### Formation energy, mean nearest-neighbour distance and density of crystals that contain vanadium: calculated values

For 11 crystals that contain vanadium, the formation energy, mean nearest-neighbour distance and density were computed with PBEsol in VASP, and the results appear in the table.

| crystal | structure | formation energy (eV/atom) | mean nearest-neighbour distance (Å) | density (g/cm³) |
|---|---|---|---|---|
| Ti2V | P-6m2 | 0.09 | 2.605 | 5.307 |
| V2WMoSi8 | Cmm2 | -0.53 | 2.550 | 6.474 |
| V2MnGa2Ni3 | Pn-3m | -0.31 | 2.474 | 8.412 |
| ZrV2Si2 | I4/mmm | -0.67 | 2.469 | 5.543 |
| Ti3VS6 | R-3 | -1.41 | 2.386 | 3.891 |
| V5CrSi2 | P-4m2 | -0.52 | 2.367 | 6.126 |
| TaVS5 | Amm2 | -0.51 | 2.285 | 4.089 |
| TaNbV4N6 | Amm2 | -1.28 | 2.069 | 8.553 |
| TaVN | Cm | -1.05 | 2.021 | 11.584 |
| NbVMn2O6 | R3 | -2.04 | 1.988 | 5.385 |
| VCu3O4 | I-42m | -1.24 | 1.857 | 5.612 |

Crystals with a higher formation energy mostly had a larger mean nearest-neighbour distance as well. A counterexample came from TaVS5 and ZrV2Si2: with -0.51 eV/atom the formation energy of TaVS5 was higher than the -0.67 eV/atom of ZrV2Si2, but its mean nearest-neighbour distance of 2.285 Å was smaller than 2.469 Å.